For 6 crystals that contain germanium, the minimum direct gaps were calculated with PBE+D3(BJ) using VASP, and the results are collected in the table below. These calculations start from structures that had already been relaxed with LDA. Note on the mean atomic mass: it follows from the composition and is not an output of the calculations.

| crystal | structure | minimum direct gap (eV) | mean atomic mass (u) |
|---|---|---|---|
| Si3GeO8 | C2 | 5.01 | 23.74 |
| Si2GeN4 | P2_1/m | 4.04 | 26.40 |
| Ge3N4 | P6_3/m | 2.41 | 39.13 |
| Ge3N4 | Fd-3m | 2.32 | 39.13 |
| SiGe3 | P6_3mc | 0.28 | 61.49 |
| SiGe9 | R3m | 0.32 | 68.18 |

Of the crystals listed, Si3GeO8 has the largest minimum direct gap (5.01 eV) and SiGe3 the smallest (0.28 eV). As a rule, though not in every case, the mean atomic mass is lower where the minimum direct gap is larger. SiGe9 and SiGe3 go against this tendency. SiGe9 has the larger minimum direct gap (0.32 eV against 0.28 eV), yet its mean atomic mass is higher (68.18 u against 61.49 u).